Calculated work function and density of states near the Fermi level for 10 films with (100) faces are tabulated here. Method: r2SCAN+rVV10, program: VASP 6.6.1. The crystal structures had been relaxed with PBEsol before these calculations.

| crystal | crystal structure | film | work function (eV) | DOS within 0.2 eV of the Fermi level (states/eV per atom) |
|---|---|---|---|---|
| Sr2GaSnP2(100) | – | 9 Å, Ga at the surface | 3.14 | 0.24 |
| In4Au(100) | C2/m | 6.1 Å | 4.04 | 0.46 |
| LaIrSi3(100) | I4mm | 6.4 Å | 4.09 | 0.35 |
| ZrGa3(100) | I4/mmm | 9.7 Å | 4.34 | 0.54 |
| TaVN2(100) | Imm2 | 5.7 Å | 4.47 | 0.73 |
| InAu2Sb(100) | Pmmn | 6.6 Å | 4.67 | 0.30 |
| Fe2PdPt(100) | I4/mmm | 7.6 Å | 4.78 | 0.76 |
| NiSi(100) | Pnma | 5.1 Å | 5.02 | 0.70 |
| Cu2As(100) | P4/nmm | 3.7 Å | 5.09 | 0.77 |
| OsO2(100) | rutile | 6.7 Å | 5.47 | 0.54 |

OsO2(100) has the largest work function (5.47 eV), Sr2GaSnP2(100) the smallest (3.14 eV). Crystals with a higher density of states near the Fermi level mostly have a larger work function. Not every pair follows this. For Fe2PdPt(100) the density of states near the Fermi level is 0.76 states/eV per atom, for OsO2(100) it is 0.54 states/eV per atom, yet the work function of Fe2PdPt(100), at 4.78 eV, is smaller than the 5.47 eV of OsO2(100).